We calculated the Fermi velocity and density of states near the Fermi level of 13 crystals that contain tungsten. The method was r2SCAN. The calculations ran in VASP. Before these calculations, all structures were relaxed with PBE. The column with the mean atomic mass needs no calculation. The formula determines it.

| crystal | mean atomic mass (u) | mean Fermi velocity (×10⁵ m/s) | DOS within 0.2 eV of the Fermi level (states/eV per atom) |
|---|---|---|---|
| NbW2 (I4/mmm) | 153.53 | 8.1 | 0.40 |
| NbW2 (Fmmm) | 153.53 | 7.9 | 0.43 |
| WMo3 (R-3m) | 117.92 | 7.8 | 0.52 |
| TaW2 (P-3m1) | 182.88 | 7.3 | 0.43 |
| WP (WC type) | 107.41 | 6.9 | 0.37 |
| NbWCN (R3m) | 75.69 | 6.4 | 0.33 |
| AgW (Cmmm) | 145.86 | 6.0 | 0.65 |
| WMoSb2 (P-6m2) | 130.83 | 5.8 | 0.43 |
| IrW (Pmma) | 188.03 | 5.6 | 0.60 |
| PtW (P4/mmm) | 189.46 | 4.8 | 0.67 |
| TiWSi2 (P-6m2) | 71.97 | 4.7 | 0.41 |
| CoW2Si (F-43m) | 113.67 | 4.4 | 0.39 |
| TiWN2 (P3m1) | 64.93 | 2.8 | 0.19 |

Crystals with a higher mean atomic mass mostly have a higher density of states near the Fermi level as well. An exception is NbW2 (I4/mmm). Its mean atomic mass of 153.53 u is higher than the 117.92 u of WMo3. Its density of states near the Fermi level of 0.40 states/eV per atom is lower than the 0.52 states/eV per atom of WMo3. The highest density of states near the Fermi level in the table belongs to PtW, at 0.67 states/eV per atom. The lowest belongs to TiWN2, at 0.19 states/eV per atom.